Below you'll find density of states near the Fermi level and Fermi velocity for 6 crystals of space group P4/mmm. These are calculated values. I used the unnamed code with HSEsol. The structures were relaxed with r2SCAN before these calculations. The mean atomic mass is not a result of the runs. It comes from the formula.

| crystal | DOS within 0.2 eV of the Fermi level (states/eV per atom) | mean atomic mass (u) | mean Fermi velocity (×10⁵ m/s) |
|---|---|---|---|
| InCuAu2 | 0.237 | 143.08 | 13.8 |
| InAu2Pd | 0.351 | 153.79 | 8.6 |
| InNiAu2 | 0.415 | 141.86 | 7.3 |
| TiAl2Ni | 0.323 | 40.13 | 5.6 |
| TiAl2Pt | 0.283 | 74.23 | 5.0 |
| TiAl2Co | 0.471 | 40.19 | 4.6 |

The highest Fermi velocity in the table belongs to InCuAu2 (13.8 ×10⁵ m/s). The lowest belongs to TiAl2Co (4.6 ×10⁵ m/s). There is a rough trend. A higher mean atomic mass mostly comes with a higher Fermi velocity. Compare InAu2Pd with InCuAu2. InAu2Pd has a higher mean atomic mass (153.79 u against 143.08 u). Its Fermi velocity, though, is lower: 8.6 ×10⁵ m/s against 13.8 ×10⁵ m/s. Compare InCuAu2 and InNiAu2. Their mean atomic masses are close, 143.08 u and 141.86 u. Their Fermi velocities, 13.8 ×10⁵ m/s and 7.3 ×10⁵ m/s, are clearly apart.